The table lists the volume per atom and density of 15 crystals of three elements, calculated with PET-OMAD-S in UPET 0.3.1.

| crystal | volume per atom (Å³) | density (g/cm³) |
|---|---|---|
| MgZnO2 (P4mm) | 9.55 | 5.289 |
| Na2Cd3S4 (P-43m) | 24.64 | 3.829 |
| Zn4SO3 (Pm-3m) | 11.33 | 6.258 |
| Mg4Se3O (Pm-3m) | 17.95 | 4.050 |
| Ga3SbAs2 (Imm2) | 24.50 | 5.431 |
| TiRuSi (Pnma) | 14.16 | 6.919 |
| HfSnO4 (Pmma) | 20.22 | 4.944 |
| HfTiC2 (P3m1) | 13.41 | 7.750 |
| ZnSiN2 (P3m1) | 10.46 | 4.819 |
| La4Sb3P (Pm-3m) | 32.32 | 6.114 |
| ZrCu2N2 (P-3m1) | 10.77 | 7.599 |
| Sc2SeN (P4/mmm) | 15.45 | 4.915 |
| Al2InNi (P2/m) | 16.33 | 5.782 |
| Cu3Hg3P4 (P-43m) | 18.83 | 8.081 |
| GaIn5N6 (Cm) | 14.80 | 6.806 |

The highest density in the table belongs to Cu3Hg3P4 (8.081 g/cm³), the lowest to Na2Cd3S4 (3.829 g/cm³). Density does not follow volume per atom in any clear way across these crystals. Mean atomic mass in u, divided by volume per atom in Å³, times 1.6605: this is the density in g/cm³.